## Computed maximum zone-centre phonon frequency without LO shift, longitudinal speed of sound and minimum optical phonon frequency for crystals of space group C2

The table below lists the maximum zone-centre phonon frequency without LO shift, longitudinal speed of sound and minimum optical phonon frequency of 16 crystals of space group C2, all calculated with PET-OMAD-S in UPET.

```
crystal,"max. phonon at Γ, no LO shift (cm⁻¹)",longitudinal speed of sound (km/s),min. optical phonon at Γ (cm⁻¹)
SiGe4Sn,357,4.1,28
In2Ag2Te3S,278,3.3,29
Zn4SiPb3As8,365,3.7,31
Zn4SiSn3As8,371,4.3,43
Mg2Cd2P2BrCl,377,3.4,47
Si5Ge6Pb,391,4.9,51
TaSi5Ge6,385,4.8,60
Sc4Te3Se3,246,3.2,70
Ge3Sn3N8,791,4.8,75
W3Mo5,251,5.4,104
Si11Ge,501,7.6,112
TaNb3P4,391,6.3,124
Sc6AlGaN8,669,9.2,136
TiTaSi3Ge,395,6.4,139
TiNbSi3Ge,390,7.2,151
Ti3MoSi2C6,736,8.0,177
```

The longitudinal speed of sound ranged from 3.2 km/s for Sc4Te3Se3 up to 9.2 km/s for Sc6AlGaN8. A higher minimum optical phonon frequency tended to go with a higher longitudinal speed of sound in this table. Sc4Te3Se3 and SiGe4Sn were one exception. Although Sc4Te3Se3 had the higher minimum optical phonon frequency (70 cm⁻¹, against 28 cm⁻¹ for SiGe4Sn), its longitudinal speed of sound of 3.2 km/s was lower than the 4.1 km/s of SiGe4Sn. Mean longitudinal speed of sound: 7.2 km/s for the 3 crystals that contain titanium, 5.0 km/s for the others.

These calculations did not show whether all of these crystals can be made. Some of them exist only on paper.